We calculated the maximum atomic spin moments of 11 crystals that contain cobalt. The method was SCAN, and the program was GPAW 26.7.0. The atomic positions and cell shapes were taken from a prior PBEsol relaxation. The mean atomic mass is given for reference. It is obtained from the formula, not from the calculations.

```
crystal	structure	mean atomic mass (u)	max. spin moment of an atom (μB)
Al2CoNi	P4/mmm	42.90	1.0
CoCu2SnS4	I-42m	54.12	2.1
Co2Ni2SiGe	P3m1	55.99	1.2
FeCo	CsCl type	57.39	3.0
Co3Ge2	P-6m2	64.41	1.2
Cs6ZnCoCl10	I-42m	70.90	2.5
CoAg	CsCl type	83.40	2.0
FeCoNiPt	Pmmm	92.14	3.2
Co2Pt2SiGe	P3m1	101.46	1.6
TaCo	CsCl type	119.94	1.6
CoCuAu2	C2/m	129.10	1.8
```

Of all crystals listed, FeCoNiPt has the largest maximum atomic spin moment (3.2 μB). Al2CoNi has the smallest maximum atomic spin moment (1.0 μB). No clear trend links the mean atomic mass to the maximum atomic spin moment here. Of the crystals listed, 3 contain germanium. These have a mean maximum atomic spin moment of 1.3 μB, compared with 2.1 μB for the remainder.